Table of volume per atom, minimum optical phonon frequency and density for crystals that contain bismuth

We calculate the volume per atom, minimum optical phonon frequency and density of 10 crystals that contain bismuth with PBEsol, using CP2K, and collect the results in the table below.

```
crystal,volume per atom (Å³),min. optical phonon at Γ (cm⁻¹),density (g/cm³)
BiVO4 (Cmmm),13.030,-420.8,6.880
InBiN2 (P4/mmm),15.219,72.9,9.596
TaPb2BiO6 (Fm-3m),15.586,-212.7,9.592
Li3Bi (Fm-3m),18.973,168.1,5.028
TiBi (NiAs type),23.843,101.0,8.944
GeBiSbS4 (I-4m2),24.036,-118.7,5.247
LiBiSe3 (R-3c),24.746,-82.8,6.077
Ca6BiPCl6 (P4/mmm),28.233,45.4,2.912
TlBiSe2 (R-3m),29.393,43.7,8.069
Sr4Bi2O (I4/mmm),31.847,52.6,5.843
```

The minimum optical phonon frequency ranges from −420.8 cm⁻¹ for BiVO4 up to 168.1 cm⁻¹ for Li3Bi. If you sort by minimum optical phonon frequency, the volumes per atom come out with no clear pattern. The mean minimum optical phonon frequency is −193.6 cm⁻¹ for the 3 crystals that contain oxygen and 32.8 cm⁻¹ for the rest.

Read each negative entry in the table as an imaginary frequency. If you find one, the structure is not stable in the form we computed.